## Crystals of space group Pmc2_1: minimum direct gaps

Calculations with HSE06@PBE in GPAW provided the minimum direct gaps of the 14 crystals of space group Pmc2_1 in the table. Prior to these calculations, the crystal structures were relaxed with PBE. The mean atomic mass in the table is determined by the composition alone and is not an output of the calculations.

```
crystal,minimum direct gap (eV),mean atomic mass (u)
BiSbTe3,1.0,143
BiSbSe3,1.3,114
PbSnS2,1.7,98
AgBiO2,1.7,87
BiSbS3,1.9,85
GaAlSb2,1.0,85
MgZnSe2,2.7,62
LuNbO4,5.3,55
TaNbO5,4.5,51
LiTeH,2.9,45
YNbO4,5.0,41
GaAlP2,2.3,40
GaAlN2,4.1,31
CaF2,9.0,26
```

For most pairs of crystals in the table, the one with the larger minimum direct gap has the lower mean atomic mass. An exception is LuNbO4: its minimum direct gap is larger than that of GaAlP2 (5.3 eV against 2.3 eV), yet its mean atomic mass is higher (55 u against 40 u). The same deviation occurs for PbSnS2 relative to GaAlSb2. The larger minimum direct gap belongs to PbSnS2 (1.7 eV vs. 1.0 eV), but its mean atomic mass is higher (98 u vs. 85 u). The series BiSbS3 1.9 eV, BiSbSe3 1.3 eV, BiSbTe3 1.0 eV differs only in one element, taken from successive periods of the same group. The minimum direct gap decreases throughout. The 4 crystals that contain antimony have a mean minimum direct gap of 1.3 eV, compared with 3.9 eV for the others.